Calculated values of volume per atom and minimum direct gap for 15 crystals of space group Cmmm that contain oxygen follow. Method: SCAN. Program: VASP 6.6.1. Unlike the other columns, the mean atomic mass follows directly from the formula.

```
crystal    volume per atom (Å³)  mean atomic mass (u)  minimum direct gap (eV)
Si3SnO8                    8.77                  27.6                     4.28
La2YTaO7                  14.59                  60.0                     3.82
HfSnO4                    12.19                  60.2                     2.99
SnSiO4                     9.83                  35.1                     2.95
LuNbO4                    12.74                  55.3                     2.79
LaNbO4                    14.66                  49.3                     2.79
ScNbO4                    11.83                  33.6                     2.66
HfSiO4                    10.00                  45.1                     2.43
ZrGe2SnO8                 10.93                  40.3                     2.40
HfGeO4                    10.83                  52.5                     2.20
ZrGeO4                    11.15                  38.0                     1.89
TiGeO4                     9.90                  30.7                     1.67
Mg3HgO4                   10.65                  42.2                     1.58
TiPbO4                    12.15                  53.2                     1.17
SiPbO4                    10.69                  49.9                     0.54
```

- Range of the volume per atom: from 8.77 Å³ for Si3SnO8 to 14.66 Å³ for LaNbO4.
- A higher mean atomic mass mostly goes with a larger volume per atom in this table.
- One case against the trend: for HfSiO4 the mean atomic mass is 45.1 u and the volume per atom is 10.00 Å³, for ScNbO4 the mean atomic mass is 33.6 u and the volume per atom is 11.83 Å³. The higher mean atomic mass here comes with the smaller volume per atom.
- HfSnO4 and LaNbO4 also go against the tendency. The mean atomic mass of HfSnO4 is higher (60.2 u vs. 49.3 u), but its volume per atom (12.19 Å³) is smaller than that of LaNbO4 (14.66 Å³).
- The mean volume per atom is 9.82 Å³ among the 4 crystals that contain silicon and 11.97 Å³ among the others.